This table holds calculated minimum direct gaps for 10 crystals that contain silicon. The calculations used PBE and were run in FLEUR MaX-R8.1. The crystal structures used here had been relaxed beforehand with PBEsol. The mean atomic mass column is derived from the formulas, not from the calculations.

| crystal | mean atomic mass (u) | minimum direct gap (eV) |
|---|---|---|
| RuSi (P2_13) | 64.6 | 0.3 |
| Si5Ge3 (P-43m) | 44.8 | 0.5 |
| Si2Ge (P3m1) | 42.9 | 1.2 |
| SiSn3O8 (Cmmm) | 42.7 | 1.3 |
| SiGeSn2O8 (Pm) | 38.8 | 1.6 |
| SiO2 (fluorite) | 20.0 | 2.1 |
| ZrSiGe2O8 (Cmmm) | 32.7 | 2.2 |
| SnSiO4 (F-43m) | 35.1 | 3.0 |
| TiSi4GeN8 (F-43m) | 24.6 | 3.2 |
| ZrSiO4 (I4_1/amd) | 30.6 | 5.0 |

Of the crystals in the table, ZrSiO4 has the largest minimum direct gap, at 5.0 eV, and RuSi has the smallest minimum direct gap, at 0.3 eV. The mean atomic mass and the minimum direct gap tend to move in opposite directions in this set. An exception to this is SnSiO4. Its mean atomic mass (35.1 u) is higher than that of SiO2 (20.0 u), yet its minimum direct gap (3.0 eV) is larger than the 2.1 eV of SiO2. The 6 crystals that contain oxygen have a mean minimum direct gap of 2.5 eV, the others a mean of 1.3 eV.